# Density and band gap of crystals that contain zinc: calculated values

This table contains 9 crystals that contain zinc. Their density and band gap were computed in the unnamed code with r2SCAN.

```
crystal     structure  density (g/cm³)  band gap (eV)
ZnSnF6            R-3            4.659           4.65
Mg2ZnO3          Immm            4.751           3.63
SrZnO2           Pnma            5.586           2.78
Mg2ZnO3         P-6m2            4.041           2.48
ZnO          P6_3/mmc            5.970           1.49
Zn2TeSe            P2            6.032           0.99
Zn2SnO3          P3m1            5.786           0.22
MgZn2As2P4      P-42m            3.766           0.00
BaZn        CsCl type            4.955           0.00
```

Of all entries, Zn2TeSe has the highest density, at 6.032 g/cm³, while MgZn2As2P4 has the lowest, at 3.766 g/cm³. Across these crystals, the density gives no clear indication of the band gap.